Calculations with PBE, carried out in GPAW, provided the mean nearest-neighbour distance, band gap and density of the 12 crystals that contain iodine given in the table. The mean atomic mass depends only on the chemical formula and is therefore not a result of the calculations.

```
crystal           structure  mean atomic mass (u)  mean nearest-neighbour distance (Å)  band gap (eV)  density (g/cm³)
InI             zinc blende                 120.9                               3.4103          2.081             3.29
RbSnI3     cubic perovskite                 117.0                               3.3878          0.404             3.96
CsSnI2Cl             P4/mmm                 108.2                               3.2267          0.467             4.00
Rb2SnPbI6            P4/mmm                 125.8                               3.4077          0.809             4.11
CsSnI3     cubic perovskite                 126.5                               3.4010          0.452             4.24
K2OsI5Br               I4mm                 109.2                               2.9393          0.000             4.57
In4Se2SI                 Cm                  97.0                               2.7820          0.000             5.01
GaInBiI              P6_3mc                 130.1                               2.8774          0.000             5.74
CuRu2P2I2             F-43m                  83.1                               2.3785          0.000             6.37
TlI                    Cmcm                 165.6                               3.3562          2.153             6.51
Ni2PI                 P-6m2                  68.8                               2.4539          0.000             6.66
Zr2Fe2AsI               R3m                  82.7                               2.5301          0.534             7.68
```

In general, a larger band gap is accompanied by a larger mean nearest-neighbour distance. This trend is not followed by Zr2Fe2AsI and RbSnI3. For Zr2Fe2AsI, the band gap is 0.534 eV and the mean nearest-neighbour distance is 2.5301 Å, while for RbSnI3 they are 0.404 eV and 3.3878 Å. Thus the band gap of Zr2Fe2AsI is larger, but its mean nearest-neighbour distance is smaller. TlI and Rb2SnPbI6 constitute a further exception. The band gap of TlI (2.153 eV) is larger than that of Rb2SnPbI6 (0.809 eV), but its mean nearest-neighbour distance (3.3562 Å) is smaller than that of Rb2SnPbI6 (3.4077 Å).

Calculations with PBE typically underestimate band gaps compared with measurement.